### Crystals with the spinel structure that contain oxygen: net spin moments per atom

The values in this table are calculated net spin moments per atom for 10 crystals with the spinel structure that contain oxygen, obtained with LDA as implemented in VASP 6.6.1. Geometries were taken from a prior relaxation with PBEsol. The mean atomic mass is taken from the formula rather than from the calculations.

```
crystal,net moment per atom (μB),mean atomic mass (u)
Al2CuO4,0.14,25.93
Mn2SiO4,1.36,28.85
Fe2SiO4,1.14,29.11
MnCr2O4,0.86,31.85
Cr2NiO4,0.57,32.38
Ga2CuO4,0.14,38.14
CoRh2O4,0.43,46.96
CuRh2O4,0.06,47.62
MnIn2O4,0.00,49.80
In2CuO4,0.14,51.03
```

At 1.36 μB, the net spin moment per atom of Mn2SiO4 is the largest in the table. The smallest is that of MnIn2O4, at 0.00 μB. The net spin moment per atom and the mean atomic mass tend to move in opposite directions: a larger net spin moment per atom usually goes with a lower mean atomic mass. MnCr2O4 and Al2CuO4 go against this tendency. The net spin moment per atom of MnCr2O4 is larger (0.86 μB against 0.14 μB), yet its mean atomic mass is higher: 31.85 u against 25.93 u. Splitting the table gives a mean net spin moment per atom of 0.12 μB for the 4 crystals that contain copper and 0.73 μB for all others.